## Computed shear modulus, maximum zone-centre phonon frequency without LO shift, volume per atom and elastic constant C44 of selected crystals that contain antimony

Listed here are 17 crystals that contain antimony together with their shear modulus, maximum zone-centre phonon frequency without LO shift, volume per atom and elastic constant C44, each obtained from a MACE-MPA-0+D3(BJ) calculation in MACE.

```
crystal,shear modulus (GPa),"max. phonon at Γ, no LO shift (cm⁻¹)",volume per atom (Å³),C44 (GPa)
Ga3B2SbAs4 (R3m),24.6,481.5,19.69,24.1
Al4SbAsP2 (R3m),34.4,459.1,22.54,31.8
Al4SbAs2P (P3m1),33.3,439.2,23.40,30.1
Bi3SbSe6 (R-3m),16.0,194.7,27.79,17.6
SbAsTe2Se (R3m),15.8,196.4,27.83,21.2
In6SbAs2P3 (P3m1),21.0,319.8,28.13,17.8
In5SbAs2P2 (I-4m2),21.4,307.2,28.64,30.8
In4SbAsP2 (P-42m),21.7,302.7,28.64,31.2
Ga4In3Sb4As3 (R3m),22.0,241.5,28.68,18.8
ScSb3Te4Se2 (R3m),17.4,228.4,28.97,19.0
InSbTe2Se (R3m),13.9,181.7,29.03,16.1
ScSb3Te5S (R3m),19.7,230.2,29.16,24.3
In6SbAs5 (P3m1),18.5,221.0,29.71,15.9
In5Sb2AsP2 (R3m),18.2,320.8,29.81,15.3
Al2Ga2InSb5 (R3m),23.1,299.7,29.89,19.7
BiSbI6 (R3),6.6,159.0,40.83,6.6
BiSbI6 (P312),5.3,160.8,41.62,3.6
```

In general, the maximum zone-centre phonon frequency without LO shift tends to be higher where the shear modulus is higher, though not in every case. Ga4In3Sb4As3 goes against this trend. Its shear modulus is higher than that of In5Sb2AsP2, 22.0 GPa against 18.2 GPa. Yet its maximum zone-centre phonon frequency without LO shift is lower, 241.5 cm⁻¹ against 320.8 cm⁻¹. Among the 3 crystals that contain aluminium, the shear modulus averages 30.3 GPa, while the others average 17.3 GPa. The shear modulus is highest for Al4SbAsP2 and lowest for BiSbI6 (P312), with values of 34.4 GPa and 5.3 GPa.